For 18 point defects in crystals that contain gallium, the substitution energy and maximum gap near the Fermi level were calculated at the PBEsol level using the unnamed code. The results are collected in the following table.

| crystal | crystal structure | defect | substitution energy (eV) | max. gap near the Fermi level (eV) |
|---|---|---|---|---|
| GaAl3N4 | Pm | Si-doped, cell of 32 atoms | 2.64 | 3.382 |
| Al3GaO6 | Cm | F-doped, cell of 30 atoms | 2.01 | 3.224 |
| Ga2O3 | C2/m | Zr-doped, cell of 30 atoms | -1.65 | 2.160 |
| ScAl2GaN4 | Pm | C-doped, +3% biaxial strain in the (010) plane, cell of 32 atoms | 4.16 | 1.982 |
| Ca2Ga2O5 | Ima2 | Se-doped, cell of 36 atoms | 4.87 | 1.928 |
| Ga2S3 | Cc | Al-doped, cell of 40 atoms | -0.90 | 1.799 |
| Ga5AsP4 | Cm | Mg-doped, cell of 30 atoms | 0.67 | 1.358 |
| Sc3Ga2InN6 | Cm | Si-doped, cell of 48 atoms | -1.06 | 1.349 |
| AlGaInP3 | P3m1 | Zn-doped, cell of 24 atoms | 1.23 | 1.132 |
| YScGaN3 | P3m1 | Cd-doped, cell of 24 atoms | 6.18 | 1.051 |
| AlGa2In3P6 | C2 | Hg-doped, cell of 36 atoms | 1.35 | 1.044 |
| GaN | zinc blende | Ag-doped, cell of 32 atoms | 5.66 | 0.992 |
| InGaZnO4 | R3m | Sn-doped, cell of 28 atoms | 1.90 | 0.794 |
| GaAgO2 | R-3m | Al-doped, cell of 52 atoms | -2.82 | 0.718 |
| GaAlSb2 | I-42d | B-doped, cell of 40 atoms | 1.65 | 0.640 |
| Al3Ga4Sb7 | Cm | As-doped, cell of 42 atoms | -0.50 | 0.562 |
| Ga2InN3 | Cm | Cd-doped, cell of 24 atoms | 2.05 | 0.552 |
| GaInN2 | Cm | Si-doped, cell of 36 atoms | -0.72 | 0.417 |

- Of all entries, Cd-doped YScGaN3 has the highest substitution energy (6.18 eV) and Al-doped GaAgO2 the lowest (-2.82 eV).
- Plotting the maximum gap near the Fermi level against the substitution energy for these entries gives no recognizable trend.
- F-doped Al3GaO6 and Cd-doped Ga2InN3 have nearly the same substitution energy, 2.01 eV and 2.05 eV, but clearly different maximum gaps near the Fermi level: 3.224 eV and 0.552 eV.

The defects are neutral, and their energies refer to atoms exchanged with the pure elements.